**Change in volume per atom and distance to the site's neighbours in point defects in crystals that contain oxygen**

The table lists the calculated change in volume per atom and distance to the site's neighbours of 12 point defects in crystals that contain oxygen, obtained with r2SCAN+rVV10 in the unnamed plane-wave code.

| crystal | crystal structure | defect | change in volume (%) | mean distance to neighbours (Å) |
|---|---|---|---|---|
| HfO2 | P4_2/nmc | 25% Fe | -1.020 | 1.8022 |
| MgZn2Hg3O6 | P3m1 | Mn-doped, cell of 36 atoms | 0.281 | 1.9276 |
| SnPb3O4 | I4mm | Cu-doped, cell of 32 atoms | -0.529 | 1.9368 |
| VO2 | P4_2/mnm | Ti-doped, cell of 24 atoms | 1.043 | 1.9513 |
| Cu2O | Pn-3m | P-doped, cell of 48 atoms | -0.140 | 1.9674 |
| GaCuSiO4 | Cc | Mn-doped, cell of 42 atoms | 1.077 | 2.0362 |
| Sr2RuO4 | I4/mmm | Bi-doped, cell of 35 atoms | 3.966 | 2.0902 |
| Ti2O | CdI2 type | 5.56% N | 0.068 | 2.0930 |
| MgCu2O3 | Pmmn | 8.33% F | 1.873 | 2.1452 |
| Ca2SnO4 | Pbam | Pb-doped, cell of 28 atoms | 1.444 | 2.1950 |
| PbO2 | rutile | 3.12% C | 1.154 | 2.2747 |
| AlAgO2 | P6_3/mmc | Pb-doped, cell of 32 atoms | 1.903 | 2.2929 |

A larger distance to the site's neighbours tends to go with a larger change in volume per atom. Although the distance to the site's neighbours of PbO2 with 3.12% C is larger than that of Bi-doped Sr2RuO4 (2.2747 Å against 2.0902 Å), its change in volume per atom is smaller (1.154 % against 3.966 %). Pb-doped AlAgO2 has the largest distance to the site's neighbours in the table, at 2.2929 Å, and HfO2 with 25% Fe the smallest, at 1.8022 Å.